**Crystals that contain aluminium: band gaps**

The 9 crystals that contain aluminium in the table below were treated with LDA in FLEUR MaX-R8.1, and their calculated band gaps are listed. All calculations were carried out on structures relaxed beforehand with r2SCAN. The mean atomic mass given in the table is derived from the composition alone and is not a result of the calculations.

| crystal | band gap (eV) | mean atomic mass (u) |
|---|---|---|
| Al3Co2 (P-3m1) | 0.00 | 40 |
| AlInCu2O4 (C2/m) | 0.95 | 42 |
| AlGaCu2S4 (I-42m) | 0.81 | 44 |
| LuAl2BiO6 (P4/mmm) | 2.79 | 53 |
| Al5Pt (I4/mcm) | 0.00 | 55 |
| AlCu2BSe4 (I-4) | 1.24 | 60 |
| AlIn3P4 (P-43m) | 1.01 | 62 |
| Al2RhRu (P4/mmm) | 0.00 | 64 |
| AlRe2B2 (Cmmm) | 0.00 | 84 |

The data show no consistent trend linking the band gap to the mean atomic mass.